In the following table, 9 films with (001) faces are compared by their ionisation energy and band gap, each value calculated with PBEsol in SIESTA 5.4.2. Prior to the calculations reported here, each structure was relaxed with r2SCAN.

| crystal | crystal structure | film | ionisation energy (eV) | band gap (eV) |
|---|---|---|---|---|
| ZnSb(001) | Pbca | 8.1 Å | 4.64 | 0.652 |
| Cu2S(001) | P4_32_12 | 5.2 Å | 4.70 | 1.275 |
| MgZnO2(001) | I4_1/amd | 10.6 Å | 4.38 | 1.627 |
| YWN3(001) | C2/c | 5.8 Å | 5.12 | 1.699 |
| AgReO4(001) | I4_1/a | 11.3 Å | 7.07 | 1.984 |
| TaInO4(001) | P2/c | 5.2 Å | 6.76 | 2.634 |
| LuVO4(001) | I4_1/a | 5.5 Å | 7.27 | 2.951 |
| MgH2(001) | rutile | 9.0 Å | 5.26 | 3.256 |
| Y2HfO5(001) | Cmcm | 10.8 Å | 4.37 | 3.492 |

- LuVO4(001) has the highest ionisation energy in the table, 7.27 eV, and Y2HfO5(001) the lowest ionisation energy, 4.37 eV.
- Comparing ionisation energy with band gap across the table reveals no clear pattern.
- Averaged over the 5 crystals that contain oxygen, the ionisation energy is 5.97 eV. For the remaining crystals the mean is 4.93 eV.
- For MgZnO2(001), the ionisation energy is 4.38 eV and the band gap is 1.627 eV. For Y2HfO5(001), the ionisation energy is nearly the same at 4.37 eV, while the band gap is clearly different at 3.492 eV.